Results for crystals of the Cu3Au type that contain boron: lattice parameter a and density

For 11 crystals of the Cu3Au type that contain boron, the lattice parameter a and density were calculated with PBE using VASP. The results are tabulated below. The mean atomic mass column followed directly from each formula and was not calculated.

| crystal | a (Å) | mean atomic mass (u) | density (g/cm³) |
|---|---|---|---|
| Be3B | 3.07 | 9.5 | 2 |
| B3C | 2.91 | 11.1 | 3 |
| SrB3 | 3.84 | 30.0 | 4 |
| TiB3 | 3.18 | 20.1 | 4 |
| Y3B | 4.52 | 69.4 | 5 |
| InB3 | 3.58 | 36.8 | 5 |
| NbB3 | 3.31 | 31.3 | 6 |
| RuB3 | 3.19 | 33.4 | 7 |
| HfB3 | 3.40 | 52.7 | 9 |
| BBi3 | 4.80 | 159.4 | 10 |
| Ir3B | 3.75 | 146.9 | 19 |

Of all entries, BBi3 gave the largest lattice parameter a (4.80 Å) and B3C the smallest (2.91 Å). A larger lattice parameter a tended to go with a higher mean atomic mass. Against this, SrB3 had a larger lattice parameter a than HfB3 (3.84 Å and 3.40 Å), while its mean atomic mass was lower (30.0 u and 52.7 u).